Crystals of space group Cm, calculated formation energy, volume per atom and bulk modulus

The formation energy, volume per atom and bulk modulus of 8 crystals of space group Cm were calculated with PET-MAD-S 1.6 in UPET 0.3.1 and are listed below. The column of mean atomic mass is derived from the formula alone. These calculations do not show whether all of these crystals can be made. Some of them exist only on paper.

| crystal | formation energy (eV/atom) | mean atomic mass (u) | volume per atom (Å³) | bulk modulus (GPa) |
|---|---|---|---|---|
| Cu3I2Br | -0.341 | 87.39 | 25.667 | 48 |
| GaIn2Sb2As | -0.274 | 102.97 | 30.593 | 48 |
| Mg2Hg2TeSe3 | -0.790 | 101.79 | 29.561 | 43 |
| NaLi2Sc3N3Cl3 | -1.845 | 26.68 | 14.803 | 69 |
| Ge4Te3Se | -0.063 | 94.04 | 26.973 | 31 |
| AlGa5Sb5P | -0.255 | 84.61 | 27.430 | 52 |
| Zn3Hg2PbSe6 | -0.567 | 106.53 | 26.774 | 30 |
| GaIn5As3N3 | -0.130 | 75.88 | 20.357 | 87 |

Crystals with a higher bulk modulus mostly have a lower mean atomic mass. This does not hold for GaIn2Sb2As and Ge4Te3Se. The bulk modulus of GaIn2Sb2As, 48 GPa, exceeds the 31 GPa of Ge4Te3Se, but the mean atomic mass of GaIn2Sb2As is higher: 102.97 u against 94.04 u.